**Debye temperature and mean nearest-neighbour distance of crystals of two elements**

Below are the Debye temperature and mean nearest-neighbour distance for 14 crystals of two elements, calculated with PET-OMat-S as implemented in UPET.

| crystal | structure | elastic Debye temperature (K) | mean nearest-neighbour distance (Å) |
|---|---|---|---|
| NiRu5 | Pmn2_1 | 500.79 | 2.6160 |
| Cu3Au | Cu3Au type | 262.68 | 2.6649 |
| IrPb | NiAs type | 193.23 | 2.8102 |
| CoAg3 | Cu3Au type | 215.07 | 2.8520 |
| CoRu | P4/mmm | 506.17 | 2.5776 |
| InBi | NiAs type | 90.64 | 3.1775 |
| Ti3Cu | Pm-3n | 442.73 | 2.5695 |
| Cr2Te3 | R-3 | 227.33 | 2.7292 |
| AlCu3 | Cu3Au type | 364.26 | 2.5990 |
| GaN | wurtzite | 645.16 | 1.9672 |
| W6Mo | C2/m | 369.34 | 2.7536 |
| VC | rock salt | 960.74 | 2.0805 |
| Al7Ag | R-3m | 353.88 | 2.8248 |
| FeAg3 | Pmm2 | 245.17 | 2.8144 |

Looking at the mean nearest-neighbour distance, the extremes are InBi at 3.1775 Å and GaN at 1.9672 Å. Crystals with a larger mean nearest-neighbour distance tend to have a lower Debye temperature, though the trend is not strict.

The trend breaks for Al7Ag relative to Cr2Te3, where a larger mean nearest-neighbour distance (2.8248 Å rather than 2.7292 Å) comes with a Debye temperature that is higher, namely 353.88 K rather than 227.33 K. The same happens with W6Mo and Cu3Au, where W6Mo has a larger mean nearest-neighbour distance of 2.7536 Å against 2.6649 Å for Cu3Au and still ends up with a higher Debye temperature, 369.34 K as opposed to 262.68 K.